Listed below are 9 point defects in crystals that contain carbon together with their distance to the site's neighbours and substitution energy. All values were obtained from SevenNet-l3i5 calculations performed in SevenNet.

```
crystal    crystal structure                      defect  mean distance to neighbours (Å)  substitution energy (eV)
ZrTa6C7                 R-3m   P-doped, cell of 42 atoms                           2.4784                     0.509
Hf2CN                 P4/mmm  Cl-doped, cell of 32 atoms                           2.4730                     3.096
Zr3CN2                I4/mmm   O-doped, cell of 30 atoms                           2.3964                    -1.562
Zr4HfC2N3                 Cm   O-doped, cell of 30 atoms                           2.3819                    -3.084
TaVC2                   R-3m  Ti-doped, cell of 28 atoms                           2.1681                    -0.941
WSiC2                   P3m1  Ta-doped, cell of 32 atoms                           2.0998                    -0.674
SiSnC2                  P3m1  Sb-doped, cell of 36 atoms                           2.0936                     0.303
GeC                      R3m  Al-doped, cell of 30 atoms                           2.0424                    -0.466
Si5C                    P3m1   B-doped, cell of 24 atoms                           2.0222                    -0.353
```

In this table, the distance to the site's neighbours and the substitution energy show no clear relation.

The energies listed refer to neutral defects, for which atoms are exchanged with the pure elements.